# Maximum zone-centre phonon frequency without LO shift, volume per atom and transverse speed of sound of crystals of three elements

Here you find 11 crystals of three elements with their maximum zone-centre phonon frequency without LO shift, volume per atom and transverse speed of sound, all calculated with PET-OMat-S using UPET 0.3.1.

\begin{tabular}{lrrrr}
\hline
crystal & structure & max. phonon at Γ, no LO shift (cm⁻¹) & volume per atom (Å³) & transverse speed of sound (km/s) \\
\hline
Mg4TeSe3 & P-43m & 300 & 28.7 & 2.1 \\
PdBiSb & P-1 & 161 & 24.9 & 1.3 \\
Si2GeSn & P-4m2 & 363 & 24.9 & 3.1 \\
SrZrAl8 & C2/m & 337 & 20.2 & 3.0 \\
TaSbO5 & Pm & 857 & 14.1 & 3.2 \\
Nb2Co3Ru3 & P-4m2 & 221 & 13.6 & 3.2 \\
Al4Ni3Ag & P4/mmm & 352 & 13.1 & 3.0 \\
Co6NiPt & P-6m2 & 269 & 11.5 & 2.9 \\
Nb5CN4 & I4/m & 693 & 11.2 & 3.9 \\
Sc3Ga2N5 & C2/m & 602 & 10.9 & 4.7 \\
Sc2AlN3 & C2/c & 676 & 10.6 & 6.0 \\
\hline
\end{tabular}

Crystals with a larger volume per atom mostly have a lower transverse speed of sound. Among the exceptions I count Si2GeSn and Co6NiPt. Here the crystal with the larger volume per atom, Si2GeSn (24.9 Å³ against 11.5 Å³), has the higher transverse speed of sound (3.1 km/s against 2.9 km/s).